Using VASP with PBE, we computed elastic constant C44, bulk modulus and density for 7 crystals that contain aluminium. The values follow.

```json
[
  {"crystal": "TaAlRu2 (P4/mmm)", "C44 (GPa)": 109, "bulk modulus (GPa)": 229, "density (g/cm³)": 11.499},
  {"crystal": "Al2GaBN4 (P3m1)", "C44 (GPa)": 99, "bulk modulus (GPa)": 207, "density (g/cm³)": 4.040},
  {"crystal": "TiAl2Co2 (I4/mmm)", "C44 (GPa)": 125, "bulk modulus (GPa)": 141, "density (g/cm³)": 5.442},
  {"crystal": "Al2BAs3 (P3m1)", "C44 (GPa)": 41, "bulk modulus (GPa)": 76, "density (g/cm³)": 3.929},
  {"crystal": "ZnAlInS4 (R3m)", "C44 (GPa)": 31, "bulk modulus (GPa)": 75, "density (g/cm³)": 3.800},
  {"crystal": "YAlP2 (P3m1)", "C44 (GPa)": 1, "bulk modulus (GPa)": 60, "density (g/cm³)": 2.855},
  {"crystal": "AlGaIn2Sb4 (R3m)", "C44 (GPa)": 20, "bulk modulus (GPa)": 41, "density (g/cm³)": 5.077}
]
```

Broadly, a crystal with a higher density also has a higher elastic constant C44. One case against the tendency is AlGaIn2Sb4 versus Al2BAs3: density 5.077 g/cm³ against 3.929 g/cm³, but elastic constant C44 20 GPa against 41 GPa, so the elastic constant C44 of AlGaIn2Sb4 is lower. The density spans from 2.855 g/cm³ for YAlP2 to 11.499 g/cm³ for TaAlRu2.

Such calculations do not establish that each crystal can be made, and some of them exist only on paper.